For this exercise, 16 crystals that contain calcium were calculated with MACE-MPA-0 in MACE, and the table gives their elastic constant C44, volume per atom and elastic constant C33.

| crystal | structure | C44 (GPa) | volume per atom (Å³) | C33 (GPa) |
|---|---|---|---|---|
| CaSn2PbO6 | P4/mmm | 71.85 | 13.66 | 276 |
| SrCaSn2O6 | P4/mmm | 70.74 | 13.67 | 283 |
| CaZnO2 | R-3m | 47.45 | 12.03 | 251 |
| Ca3Cu3SbAsP | P-6 | 40.12 | 19.94 | 108 |
| CaSnO2 | R3m | 39.36 | 17.16 | 106 |
| CaPbSb4O12 | P-31m | 37.68 | 14.56 | 104 |
| Ca5S4O | I4/mmm | 32.89 | 21.75 | 129 |
| CaGa2Si2O8 | P-3c1 | 32.64 | 13.83 | 143 |
| SrCaO2 | P-6m2 | 26.42 | 15.93 | 246 |
| CaIn2Si2O8 | P-3c1 | 23.02 | 15.32 | 112 |
| CaMgPt3O8 | R3m | 22.20 | 12.82 | 159 |
| CaZnCd2O4 | P3m1 | 20.49 | 16.11 | 104 |
| CaY2CrO6 | R-3 | 18.07 | 13.06 | 172 |
| CaLi4HgSn2 | R-3m | 12.71 | 20.98 | 52 |
| CaInAs | P6_3/mmc | 11.31 | 25.87 | 49 |
| Ca2AlAgTe4 | I-42m | 7.89 | 38.35 | 33 |

If we order the crystals by elastic constant C33, the elastic constant C44 mostly increases along the list as well. Check CaY2CrO6 and CaPbSb4O12 for yourself. CaY2CrO6 has the higher elastic constant C33 (172 GPa, against 104 GPa for CaPbSb4O12), yet its elastic constant C44 (18.07 GPa) is lower than that of CaPbSb4O12 (37.68 GPa). A mean elastic constant C44 of 48.66 GPa is found for the 4 crystals that contain tin, and one of 26.68 GPa for the rest.